For each of the 6 crystals that contain aluminium below, the Young's modulus, minimum direct gap, longitudinal speed of sound and transverse speed of sound were calculated with SG4, using VASP 6.6.1.

```
crystal      structure  Young's modulus (GPa)  minimum direct gap (eV)  longitudinal speed of sound (km/s)  transverse speed of sound (km/s)
Al4GaAs3N2       I-4m2                  128.0                    1.028                                 6.4                             3.429
Al4GaAs3P2       I-4m2                  106.0                    1.368                                 6.1                             3.421
Al4GaSb2As3      I-4m2                   86.2                    0.576                                 5.1                             2.805
AlTlAsP            R3m                   79.8                    0.208                                 4.3                             2.335
AlCuTe2         Pmn2_1                   58.6                    0.286                                 4.0                             2.035
AlAgTe2          P-4m2                   41.4                    0.610                                 3.6                             1.672
```

Ordering the table by transverse speed of sound or by Young's modulus gives the same sequence of crystals. The Young's modulus is highest for Al4GaAs3N2, at 128.0 GPa, and lowest for AlAgTe2, at 41.4 GPa.